**Results for crystals of space group C2 that contain boron: band gap, density and mean nearest-neighbour distance**

Here we collect band gap, density and mean nearest-neighbour distance of 10 crystals of space group C2 that contain boron, each value calculated with PBEsol using VASP.

| crystal | band gap (eV) | density (g/cm³) | mean nearest-neighbour distance (Å) |
|---|---|---|---|
| AlGaIn2BSb5 | 0.0 | 5.5 | 2.5211 |
| Cu2B2Te3S | 0.8 | 6.1 | 2.1479 |
| Fe6NiPtB8 | 0.0 | 8.6 | 1.9647 |
| Fe6CoNiB8 | 0.0 | 7.2 | 1.9458 |
| ScGa2InB4N8 | 2.5 | 5.4 | 1.7025 |
| AlBN2 | 2.6 | 3.1 | 1.5569 |
| AlB2BiO6 | 4.1 | 4.2 | 1.4808 |
| B3BiO6 | 3.9 | 4.8 | 1.4516 |
| B3SbO6 | 3.9 | 3.7 | 1.4372 |
| B3AsO6 | 4.6 | 3.1 | 1.4155 |

The table shows the mean nearest-neighbour distance mostly running against the band gap: larger band gap, smaller mean nearest-neighbour distance. Compare Cu2B2Te3S with Fe6CoNiB8: the band gap of Cu2B2Te3S is larger (0.8 eV against 0.0 eV), and still its mean nearest-neighbour distance is larger, at 2.1479 Å against 1.9458 Å. For the 4 entries that contain oxygen, the mean band gap comes to 4.1 eV. The other entries give 1.0 eV. Calculations of this kind leave open whether every crystal here can be made. Some of them exist only on paper.